Calculated volume per atom, effective electron mass and effective hole mass of crystals that contain zinc

For 12 crystals that contain zinc, the volume per atom, effective electron mass and effective hole mass given here were calculated with PBE, using SIESTA.

| crystal | structure | volume per atom (Å³) | electron mass (mₑ) | hole mass (mₑ) |
|---|---|---|---|---|
| ZnSiN2 | R3m | 10.83 | 0.21 | 0.554 |
| Mg6ZnCd3O10 | Pm | 10.94 | 0.25 | 1.360 |
| ZnPdO2 | Pmna | 12.58 | 0.49 | 1.249 |
| Zn5CdO6 | Cm | 12.82 | 0.12 | 0.367 |
| MgZnSnO3 | P3m1 | 15.01 | 0.33 | 7.944 |
| Zn2SeO | Cmmm | 17.87 | 0.10 | 0.563 |
| Zn3HgSeS3 | Pm | 22.25 | 0.12 | 0.297 |
| Zn8TeSe2S5 | Pm | 22.56 | 0.13 | 0.348 |
| Zn4CdSe4S | R3m | 23.86 | 0.10 | 0.349 |
| Mg5Zn3TeSeS6 | Cm | 24.09 | 0.20 | 0.501 |
| ZnAlGaSe4 | I-4 | 24.98 | 0.18 | 0.362 |
| MgZnSe2 | R3m | 25.34 | 0.13 | 0.338 |

In general, a larger effective hole mass goes together with a smaller volume per atom in this set, although the relation is not strict. An exception is MgZnSnO3 compared with ZnSiN2: its effective hole mass is larger, 7.944 mₑ against 0.554 mₑ, yet its volume per atom, 15.01 Å³, is larger than the 10.83 Å³ of ZnSiN2.

Another case of this kind concerns ZnAlGaSe4 and Zn3HgSeS3. The effective hole mass of ZnAlGaSe4 is larger, at 0.362 mₑ as opposed to 0.297 mₑ, while its volume per atom is larger, with 24.98 Å³ for ZnAlGaSe4 and 22.25 Å³ for Zn3HgSeS3. Zn5CdO6 and ZnAlGaSe4 have nearly the same effective hole mass, 0.367 mₑ and 0.362 mₑ, yet differ clearly in volume per atom, with 12.82 Å³ against 24.98 Å³.